Crystals that contain phosphorus: calculated band gap, maximum zone-centre phonon frequency without LO shift and volume per atom

The table below gives the band gap, maximum zone-centre phonon frequency without LO shift and volume per atom for 11 crystals that contain phosphorus. All values were obtained from r2SCAN calculations carried out in the unnamed plane-wave code.

```
crystal     structure  band gap (eV)  max. phonon at Γ, no LO shift (cm⁻¹)  volume per atom (Å³)
Li3PO4         Pmn2_1           6.83                                1055.1                   9.6
Zn2PN3         Cmc2_1           3.12                                 991.4                  10.4
Ba2SbPO6        Fm-3m           2.20                                 694.7                  13.2
Al4GaAsP4         R3m           1.74                                 476.8                  20.9
Al2Ga2SbP3       Amm2           0.55                                 415.7                  22.4
KTi2PC           P4mm           0.00                                 578.1                  22.1
In6Sb2AsP3       P3m1           0.00                                 318.2                  29.2
GaIn3P4          Cmmm           0.00                                 290.2                  19.8
Ga2PN          Pmn2_1           0.00                                 580.1                  15.4
Nb6As5P         P-62m           0.00                                 338.4                  17.3
In3SbAsP         P3m1           0.00                                 301.7                  29.7
```

A higher maximum zone-centre phonon frequency without LO shift is, for most of the crystals, accompanied by a smaller volume per atom. Comparing Al2Ga2SbP3 and GaIn3P4 shows a deviation from this behaviour, since Al2Ga2SbP3 combines a higher maximum zone-centre phonon frequency without LO shift (415.7 cm⁻¹ against 290.2 cm⁻¹) with a volume per atom that is larger (22.4 Å³ against 19.8 Å³). A further exception concerns KTi2PC and Nb6As5P: KTi2PC has the higher maximum zone-centre phonon frequency without LO shift (578.1 cm⁻¹ against 338.4 cm⁻¹), yet its volume per atom of 22.1 Å³ is larger than the 17.3 Å³ found for Nb6As5P. Values of the volume per atom span the interval between 9.6 Å³, found for Li3PO4, and 29.7 Å³, found for In3SbAsP.